What follows is a table of formation energies for 6 crystals of space group R-3c that contain gold, computed with PBE in SIESTA. Mean atomic mass in the table comes from the formula, not from the calculations.

\begin{tabular}{lrr}
\hline
crystal & formation energy (eV/atom) & mean atomic mass (u) \\
\hline
LuAl7Au3 & -0.4707 & 86.8 \\
AgAu2Sn3 & -0.0609 & 143.0 \\
Au2PdSn3 & -0.2362 & 142.7 \\
LaAl7Au3 & -0.5135 & 83.5 \\
CuAu2Sn3 & -0.0603 & 135.6 \\
NiAu2Sn3 & -0.0692 & 134.8 \\
\hline
\end{tabular}

Mostly, the crystals with a higher formation energy also show a higher mean atomic mass. An exception shows up with CuAu2Sn3, whose formation energy of −0.0603 eV/atom is higher than that of AgAu2Sn3 (−0.0609 eV/atom). Its mean atomic mass, 135.6 u, is nonetheless lower than the 143.0 u of AgAu2Sn3. CuAu2Sn3 has the highest formation energy here (−0.0603 eV/atom), and LaAl7Au3 the lowest (−0.5135 eV/atom).